### Calculated mean nearest-neighbour distance, formation energy, density and band gap for crystals that contain phosphorus

The table lists the mean nearest-neighbour distance, formation energy, density and band gap of 16 crystals that contain phosphorus, calculated with TM in VASP.

```json
[
  {"crystal": "CsCdP", "structure": "P4/nmm", "mean nearest-neighbour distance (Å)": 2.9813, "formation energy (eV/atom)": -0.38, "density (g/cm³)": 5.33, "band gap (eV)": 0.48},
  {"crystal": "KCdP", "structure": "P4/nmm", "mean nearest-neighbour distance (Å)": 2.9135, "formation energy (eV/atom)": -0.37, "density (g/cm³)": 4.05, "band gap (eV)": 0.73},
  {"crystal": "In3BiP2", "structure": "I-4m2", "mean nearest-neighbour distance (Å)": 2.6247, "formation energy (eV/atom)": 0.00, "density (g/cm³)": 5.86, "band gap (eV)": 0.00},
  {"crystal": "MgAuP", "structure": "P4/nmm", "mean nearest-neighbour distance (Å)": 2.6160, "formation energy (eV/atom)": -0.22, "density (g/cm³)": 8.04, "band gap (eV)": 0.00},
  {"crystal": "MgAgP", "structure": "P4/nmm", "mean nearest-neighbour distance (Å)": 2.6090, "formation energy (eV/atom)": -0.29, "density (g/cm³)": 5.25, "band gap (eV)": 0.00},
  {"crystal": "Al2GaBi2P", "structure": "Imm2", "mean nearest-neighbour distance (Å)": 2.4880, "formation energy (eV/atom)": 0.03, "density (g/cm³)": 5.82, "band gap (eV)": 0.00},
  {"crystal": "Ta2WMoP4", "structure": "Pmm2", "mean nearest-neighbour distance (Å)": 2.4756, "formation energy (eV/atom)": -0.79, "density (g/cm³)": 10.68, "band gap (eV)": 0.00},
  {"crystal": "Al2GaAs2P", "structure": "Imm2", "mean nearest-neighbour distance (Å)": 2.3879, "formation energy (eV/atom)": -0.40, "density (g/cm³)": 3.88, "band gap (eV)": 1.43},
  {"crystal": "Al2AsP", "structure": "R3m", "mean nearest-neighbour distance (Å)": 2.3833, "formation energy (eV/atom)": -0.46, "density (g/cm³)": 3.10, "band gap (eV)": 1.36},
  {"crystal": "In3P2N", "structure": "I-4m2", "mean nearest-neighbour distance (Å)": 2.3791, "formation energy (eV/atom)": 0.00, "density (g/cm³)": 5.36, "band gap (eV)": 0.00},
  {"crystal": "Ga2AsP", "structure": "R3m", "mean nearest-neighbour distance (Å)": 2.3754, "formation energy (eV/atom)": -0.33, "density (g/cm³)": 4.80, "band gap (eV)": 1.32},
  {"crystal": "Cu3PSe4", "structure": "P-43m", "mean nearest-neighbour distance (Å)": 2.3394, "formation energy (eV/atom)": -0.01, "density (g/cm³)": 5.53, "band gap (eV)": 0.00},
  {"crystal": "ZnGeP2", "structure": "I-42d", "mean nearest-neighbour distance (Å)": 2.3294, "formation energy (eV/atom)": -0.15, "density (g/cm³)": 4.23, "band gap (eV)": 1.19},
  {"crystal": "Ga2CuPSeS", "structure": "C222_1", "mean nearest-neighbour distance (Å)": 2.3183, "formation energy (eV/atom)": -0.43, "density (g/cm³)": 4.79, "band gap (eV)": 0.55},
  {"crystal": "BP", "structure": "NiAs type", "mean nearest-neighbour distance (Å)": 2.1493, "formation energy (eV/atom)": 0.70, "density (g/cm³)": 3.49, "band gap (eV)": 0.00},
  {"crystal": "BP", "structure": "R-3m", "mean nearest-neighbour distance (Å)": 1.8554, "formation energy (eV/atom)": -0.30, "density (g/cm³)": 3.01, "band gap (eV)": 0.74}
]
```

Crystals with a larger band gap tend to have a lower density, though not in every case. One exception is Ga2AsP. It has a larger band gap than BP (NiAs type), 1.32 eV against 0.00 eV, but a higher density, 4.80 g/cm³ against 3.49 g/cm³. At 10.68 g/cm³, the density of Ta2WMoP4 is the highest in the table. That of BP (R-3m), at 3.01 g/cm³, is the lowest.